**Computed effective electron mass and band gap for crystals that contain yttrium**

All values in the table were calculated with LDA in FLEUR MaX-R8.1 and give the effective electron mass and band gap of 7 crystals that contain yttrium. Prior to these calculations, the structures were relaxed with PBEsol.

| crystal | structure | electron mass (mₑ) | band gap (eV) |
|---|---|---|---|
| YAlO3 | R-3c | 1.1 | 5.0 |
| YGaO3 | R3c | 0.5 | 3.8 |
| YGaN2 | P-4m2 | 0.2 | 0.4 |
| YSc2Ga2N5 | R3m | 0.4 | 0.7 |
| LaYBr6 | P-6 | 1.7 | 3.0 |
| YGaInN3 | P3m1 | 0.2 | 1.2 |
| Y2Se2O | Pnma | 0.4 | 1.6 |

Crystals that contain gallium (4 in the table) average 0.3 mₑ in effective electron mass, the others 1.1 mₑ. Crystals with a larger effective electron mass tend to have a larger band gap. YSc2Ga2N5 runs against this tendency: its effective electron mass is larger than that of YGaInN3 (0.4 mₑ vs. 0.2 mₑ), but its band gap is smaller (0.7 eV vs. 1.2 eV). LDA usually gives band gaps smaller than those measured.